### Calculated values: densities of states near the Fermi level of crystals that contain copper

The following table gives calculated densities of states near the Fermi level for 17 crystals that contain copper. The calculations used PBEsol as implemented in SIESTA 5.4.2. The mean atomic mass is determined by the formula and is independent of the calculations. The results say nothing about whether all of these crystals can be produced, and some are purely hypothetical.

```json
[
  {"crystal": "Cu2O3", "structure": "Pn-3m", "mean atomic mass (u)": 35.0, "DOS within 0.2 eV of the Fermi level (states/eV per atom)": 0.842},
  {"crystal": "TiAl2Cu", "structure": "Pmn2_1", "mean atomic mass (u)": 41.3, "DOS within 0.2 eV of the Fermi level (states/eV per atom)": 0.531},
  {"crystal": "Ti2ZnCuSi4", "structure": "P-4m2", "mean atomic mass (u)": 42.1, "DOS within 0.2 eV of the Fermi level (states/eV per atom)": 0.201},
  {"crystal": "Al3Ni2Cu", "structure": "Pm", "mean atomic mass (u)": 43.6, "DOS within 0.2 eV of the Fermi level (states/eV per atom)": 0.424},
  {"crystal": "Al6CoCu2Ag", "structure": "P3m1", "mean atomic mass (u)": 45.6, "DOS within 0.2 eV of the Fermi level (states/eV per atom)": 0.201},
  {"crystal": "AlNiCu2", "structure": "F-43m", "mean atomic mass (u)": 53.2, "DOS within 0.2 eV of the Fermi level (states/eV per atom)": 0.396},
  {"crystal": "ScCu", "structure": "CsCl type", "mean atomic mass (u)": 54.3, "DOS within 0.2 eV of the Fermi level (states/eV per atom)": 0.669},
  {"crystal": "AlCu7", "structure": "R-3m", "mean atomic mass (u)": 59.0, "DOS within 0.2 eV of the Fermi level (states/eV per atom)": 0.300},
  {"crystal": "Cu7Pd", "structure": "Fm-3m", "mean atomic mass (u)": 68.9, "DOS within 0.2 eV of the Fermi level (states/eV per atom)": 0.285},
  {"crystal": "NiCu2Sn", "structure": "Heusler", "mean atomic mass (u)": 76.1, "DOS within 0.2 eV of the Fermi level (states/eV per atom)": 0.424},
  {"crystal": "InNiCu", "structure": "P6_3/mmc", "mean atomic mass (u)": 79.0, "DOS within 0.2 eV of the Fermi level (states/eV per atom)": 0.463},
  {"crystal": "Zr2Cu", "structure": "C2/m", "mean atomic mass (u)": 82.0, "DOS within 0.2 eV of the Fermi level (states/eV per atom)": 0.988},
  {"crystal": "TlCu2Se2", "structure": "I4/mmm", "mean atomic mass (u)": 97.9, "DOS within 0.2 eV of the Fermi level (states/eV per atom)": 0.444},
  {"crystal": "CoCuPt", "structure": "P3m1", "mean atomic mass (u)": 105.9, "DOS within 0.2 eV of the Fermi level (states/eV per atom)": 0.926},
  {"crystal": "Cu2Au", "structure": "CdI2 type", "mean atomic mass (u)": 108.0, "DOS within 0.2 eV of the Fermi level (states/eV per atom)": 0.281},
  {"crystal": "Al2CuPt3", "structure": "P4/mmm", "mean atomic mass (u)": 117.1, "DOS within 0.2 eV of the Fermi level (states/eV per atom)": 0.293},
  {"crystal": "CuAuPdSn2", "structure": "P3m1", "mean atomic mass (u)": 120.9, "DOS within 0.2 eV of the Fermi level (states/eV per atom)": 0.317}
]
```

Although their mean atomic mass is almost equal (41.3 u for TiAl2Cu, 42.1 u for Ti2ZnCuSi4), the two crystals differ markedly in density of states near the Fermi level, with 0.531 states/eV per atom and 0.201 states/eV per atom. In these crystals, the mean atomic mass and the density of states near the Fermi level do not appear to be related in any clear way.